Young's modulus and elastic constant C13 of crystals of space group P-3m1

The table lists Young's modulus and elastic constant C13 for 10 crystals of space group P-3m1. All values were calculated at the MACE-MPA-0 level with MACE. Calculations like these do not show which crystals can be made. A few of the crystals listed exist only on paper.

```
crystal      Young's modulus (GPa)  C13 (GPa)
La3Sb2S                       78.0         42
K2BaS2                        31.5         17
GeSn2S3                       64.0         54
Cu2GeSnO4                     81.8         89
CuAu3Sn4                      46.9         53
Ni5Pd                        194.0        115
Zr2HfN3                      332.5        190
Ba2Li2Mg2O5                   86.2         55
Au3PdSn4                      51.3         56
Rb3Cr2AgO8                    13.2         14
```

The elastic constant C13 ranges from 14 GPa for Rb3Cr2AgO8 to 190 GPa for Zr2HfN3. On the whole, the Young's modulus is higher in crystals whose elastic constant C13 is higher. The tendency does not hold for Au3PdSn4 compared with La3Sb2S. Au3PdSn4 has the higher elastic constant C13, 56 GPa against 42 GPa. Its Young's modulus of 51.3 GPa is still lower than the 78.0 GPa of La3Sb2S.